**Mean nearest-neighbour distance and surface energy computed for films that contain magnesium**

I calculated the mean nearest-neighbour distance and surface energy of 10 films that contain magnesium with PET-OMAD-S, using UPET 0.3.1, and the values are collected in the table below.

| crystal | crystal structure | film | mean nearest-neighbour distance (Å) | surface energy (J/m²) |
|---|---|---|---|---|
| MgPbS2(010) | Pmmn | 8.5 Å | 2.643 | 0.268 |
| Mg2Cd2HgTeSe4(100) | C2 | 9.7 Å | 2.571 | 0.561 |
| MgCd3Te2S2(11-20) | R3m | 4.3 Å | 2.543 | 0.252 |
| MgSnN2(11-20) | P-6m2 | 7.5 Å | 2.105 | 1.142 |
| Mg2ZnPd(110) | P4/mmm | 9.1 Å | 2.712 | 1.008 |
| MgHg2Te2Se(100) | I-4m2 | 9.2 Å | 2.687 | 0.207 |
| MgS(110) | rock salt | 9.2 Å | 2.510 | 1.013 |
| Mg2SiSnN4(100) | I-4 | 9.5 Å | 1.862 | 2.897 |
| MgZrN2(10-10) | R-3m | 4.7 Å | 2.072 | 2.629 |
| Mg3ZnS4(11-20) | R-3m | 5.5 Å | 2.476 | 1.017 |

Mg2ZnPd(110) comes out on top in mean nearest-neighbour distance at 2.712 Å, while Mg2SiSnN4(100) sits at the bottom with 1.862 Å. There is a loose tendency for crystals with a larger mean nearest-neighbour distance to have a lower surface energy. One case that goes against this is Mg2ZnPd(110) and MgCd3Te2S2(11-20): Mg2ZnPd(110) has the larger mean nearest-neighbour distance of the two (2.712 Å against 2.543 Å), yet its surface energy of 1.008 J/m² is higher than the 0.252 J/m² of MgCd3Te2S2(11-20). MgSnN2(11-20) and MgZrN2(10-10) have nearly the same mean nearest-neighbour distance (2.105 Å and 2.072 Å), but their surface energies differ clearly: 1.142 J/m² and 2.629 J/m².